# Crystals that contain hafnium: formation energy, density and volume per atom

Using VASP with r2SCAN, formation energy, density and volume per atom were computed for 13 crystals that contain hafnium, and these values make up the table below. Unlike the other columns, the mean atomic mass comes from the chemical formula, not from the calculations.

\begin{tabular}{lrrrr}
\hline
crystal & formation energy (eV/atom) & density (g/cm³) & volume per atom (Å³) & mean atomic mass (u) \\
\hline
HfNi4As2 (P4\_2/mnm) & -0.5234 & 10.3 & 13.0 & 80.44 \\
Hf3NiSi4 (Pm) & -0.5685 & 9.1 & 16.1 & 88.31 \\
HfPt3Si4 (Pm) & -0.5815 & 11.3 & 16.0 & 109.51 \\
HfPt7Si8 (Pm) & -0.6418 & 11.8 & 15.5 & 110.55 \\
Hf3C2 (P6\_3/mmc) & -0.9059 & 12.3 & 15.1 & 111.90 \\
HfTiS4 (Pc) & -1.5261 & 5.1 & 19.1 & 59.10 \\
Hf3Nb2N5 (C2/m) & -1.7064 & 11.7 & 11.3 & 79.13 \\
HfSnO4 (I4\_1/amd) & -2.6425 & 7.7 & 12.9 & 60.20 \\
HfWO4 (P-42\_1m) & -2.8067 & 9.9 & 11.9 & 71.05 \\
MgHfTiO5 (Amm2) & -3.4804 & 5.6 & 12.3 & 41.33 \\
MgHfO3 (R3c) & -3.5438 & 7.4 & 11.2 & 50.16 \\
HfTiO4 (Pc) & -3.6319 & 7.5 & 10.7 & 48.39 \\
Sr3ZrHf2O9 (Cmmm) & -3.6780 & 6.8 & 14.0 & 57.00 \\
\hline
\end{tabular}

The density ranges from 5.1 g/cm³ for HfTiS4 up to 12.3 g/cm³ for Hf3C2. As a rule, though not without exceptions, a higher mean atomic mass goes together with a higher density in this table. Compare HfTiS4 with HfTiO4. With 59.10 u against 48.39 u, HfTiS4 has the higher mean atomic mass, and still its density is lower: 5.1 g/cm³ against 7.5 g/cm³. Since density is mean atomic mass over volume per atom, the volume term decides here. The atoms of HfTiS4 occupy 19.1 Å³ each, those of HfTiO4 only 10.7 Å³, so HfTiS4 is the less dense of the two despite its heavier atoms. The 3 crystals that contain titanium have a mean density of 6.1 g/cm³. The others average 9.8 g/cm³.